### Calculated minimum direct gap, longitudinal speed of sound and entropy at 298 K of crystals of space group P-3m1

For 9 crystals of space group P-3m1 I computed the minimum direct gap, longitudinal speed of sound and entropy at 298 K with PBEsol. The calculations were carried out in VASP, and the table summarizes the results.

| crystal | minimum direct gap (eV) | longitudinal speed of sound (km/s) | entropy at 298 K (J/(K·mol of atoms)) |
|---|---|---|---|
| Y2O3 | 4.532 | 6.2 | 21.0 |
| SrCd2As2 | 0.187 | 3.9 | 41.9 |
| SrZn2As2 | 0.310 | 4.3 | 37.5 |
| Mg2SnS3 | 1.352 | 5.8 | 31.6 |
| Ca3Bi2 | 0.359 | 3.1 | 43.8 |
| CsAu3Se2 | 1.847 | 1.6 | 52.8 |
| MgPb2S3 | 0.709 | 4.1 | 38.8 |
| Ca3Sb2 | 0.934 | 3.9 | 39.9 |
| MgZn2O3 | 1.834 | 7.0 | 20.6 |

The calculated longitudinal speed of sound is lowest for CsAu3Se2, with 1.6 km/s, and highest for MgZn2O3, with 7.0 km/s. On the whole, the entropy at 298 K falls as the longitudinal speed of sound rises: where the longitudinal speed of sound is higher, the entropy at 298 K is mostly lower.